**Calculated effective hole mass and elastic constant C12 for crystals of two elements**

The following table gives effective hole mass and elastic constant C12 for 16 crystals of two elements, as calculated by VASP at the r2SCAN+D3(BJ) level.

```
crystal  structure  hole mass (mₑ)  C12 (GPa)
SiS2      P4_2/nmc           0.974       -9.0
PI3           P6_3           1.833        4.2
SeI2        rutile           1.326       10.8
SI2         rutile           1.057       12.4
SrSe     rock salt           0.457       14.7
HgI         I4/mmm           0.587       14.9
HO        P4_12_12           5.357       16.5
InTe      P6_3/mmc           0.193       17.5
SrS      rock salt           0.552       18.1
HgCl        I4/mmm           1.228       21.8
ZrS2     CdI2 type           0.792       28.4
HfS2     CdI2 type           0.784       29.3
Bi2O3        Fd-3m           3.237       29.5
SnSe2    CdI2 type           0.928       29.8
MoSe2     P6_3/mmc           0.897       45.9
SiS2     CdI2 type           0.497       46.1
```

In this table, elastic constant C12 does not follow effective hole mass in any clear way. Of all entries, HO has the largest effective hole mass, at 5.357 mₑ, and InTe the smallest, at 0.193 mₑ.